Calculated substitution energy and change in volume per atom for point defects in crystals that contain silver

Below are 17 point defects in crystals that contain silver. For each, the table gives substitution energy and change in volume per atom as calculated with SevenNet-l3i5 in SevenNet 0.13.0.

| crystal | crystal structure | defect | substitution energy (eV) | change in volume (%) |
|---|---|---|---|---|
| Ag | fcc | Co-doped, cell of 27 atoms | 1.289 | -1.5 |
| AlAgTe2 | I-42d | Ge-doped, cell of 32 atoms | 1.475 | -1.1 |
| Li2AgSn | F-43m | Pd-doped, cell of 32 atoms | -0.906 | -1.0 |
| Ti2Ag | I4/mmm | Zn-doped, cell of 27 atoms | -0.203 | -0.5 |
| Ta6AgAu | Pm-3 | Pd-doped, cell of 32 atoms | -1.587 | -0.3 |
| Ag2HgGeTe3S | Cm | P-doped, cell of 32 atoms | 0.789 | -0.3 |
| ScAgGe | P-62m | Al-doped, cell of 54 atoms | 0.189 | -0.1 |
| Ag2Au7 | P-31m | Cd-doped, cell of 27 atoms | -0.290 | 0.2 |
| Ta2AgSb3 | P-4m2 | Hg-doped, cell of 24 atoms | 0.227 | 0.8 |
| CuAg2PSe4 | I-4 | Ge-doped, cell of 40 atoms | -0.606 | 0.8 |
| AlAgO2 | P6_3/mmc | F-doped, cell of 32 atoms | -0.458 | 1.2 |
| SrAgAs | P6_3/mmc | Cd-doped, cell of 24 atoms | 0.199 | 1.4 |
| CuAgHgSiSe4 | I-4 | Bi-doped, cell of 32 atoms | 0.139 | 1.4 |
| ZnAg2SiO4 | Pc | Cd-doped, cell of 32 atoms | 0.870 | 2.1 |
| Ag4Br3Cl | Pm-3m | Pb-doped, cell of 32 atoms | -0.801 | 2.3 |
| InAgO2 | R-3m | Cl-doped, cell of 28 atoms | 1.548 | 3.4 |
| GaInCuAgSe4 | I-4 | Pb-doped, cell of 32 atoms | 0.269 | 4.6 |

For change in volume per atom, the top value is 4.6 %, for Pb-doped GaInCuAgSe4. The bottom value is -1.5 %, for Co-doped Ag. In this table, substitution energy and change in volume per atom show no clear relation. The 3 crystals that contain selenium have a mean change in volume per atom of 2.3 %. The others have a mean change in volume per atom of 0.5 %.

Neutral defects only. Atoms added or removed come from or go to the pure elements.